For each of 8 sheets that contain oxygen, we calculated the ionisation energy and electron affinity with vdW-DF-C09, using SIESTA, and the results are collected in the table below.

```
crystal,form,ionisation energy (eV),electron affinity (eV)
CrClO,single layer,5.61,5.005
BrO3,single layer,8.14,7.326
SnO,3 layers,4.21,3.751
IO3,single layer,8.07,6.807
ZnMoO4,single layer,7.72,4.762
MoO3,2 layers,8.35,6.897
PtO2,"turned 180°, O over O",7.02,5.529
Na2SnH6O6,2 layers,5.81,2.231
```

The ionisation energy is highest for MoO3 (8.35 eV) and lowest for SnO (4.21 eV). A larger electron affinity and a higher ionisation energy tend to go together in these crystals, even if not every crystal fits the pattern. Look at CrClO and ZnMoO4 to see that the rule is not strict: CrClO has a larger electron affinity (5.005 eV against 4.762 eV), but a lower ionisation energy (5.61 eV against 7.72 eV).